**Computed values: mean nearest-neighbour distance and surface energy of films that contain magnesium**

Calculations with PBE in SIESTA gave the mean nearest-neighbour distance and surface energy of 10 films that contain magnesium. These values are collected in the table.

| crystal | crystal structure | film | mean nearest-neighbour distance (Å) | surface energy (J/m²) |
|---|---|---|---|---|
| Mg3Bi2(11-20) | P-3m1 | 7.0 Å | 2.987 | 0.52 |
| MgZrSb2(11-20) | R-3m | 4.0 Å | 2.837 | 0.60 |
| MgAu(110) | CsCl type | 6.9 Å | 2.826 | 1.02 |
| MgTe(10-10) | P6_422 | 14.2 Å | 2.806 | 0.37 |
| MgSnAs2(11-20) | R3m | 6.5 Å | 2.605 | 0.54 |
| MgMnS2(010) | Cm | 3.6 Å | 2.411 | 0.45 |
| MgO(001) | rock salt | 12.7 Å | 2.129 | 1.02 |
| MgZn2O3(100) | C2 | 9.7 Å | 1.960 | 1.24 |
| MgZn3O4(010) | Amm2 | 7.9 Å | 1.919 | 2.82 |
| MgZn2CdO4(010) | Amm2 | 8.0 Å | 1.871 | 2.25 |

Crystals with a higher surface energy mostly have a smaller mean nearest-neighbour distance. Check MgZrSb2(11-20) and MgMnS2(010) for yourself. MgZrSb2(11-20) has the higher surface energy (0.60 J/m², against 0.45 J/m² for MgMnS2(010)), yet its mean nearest-neighbour distance (2.837 Å) is larger than that of MgMnS2(010) (2.411 Å). Another counterexample is Mg3Bi2(11-20) compared with MgTe(10-10). Mg3Bi2(11-20) has the higher surface energy (0.52 J/m² vs. 0.37 J/m²). Its mean nearest-neighbour distance is larger (2.987 Å vs. 2.806 Å).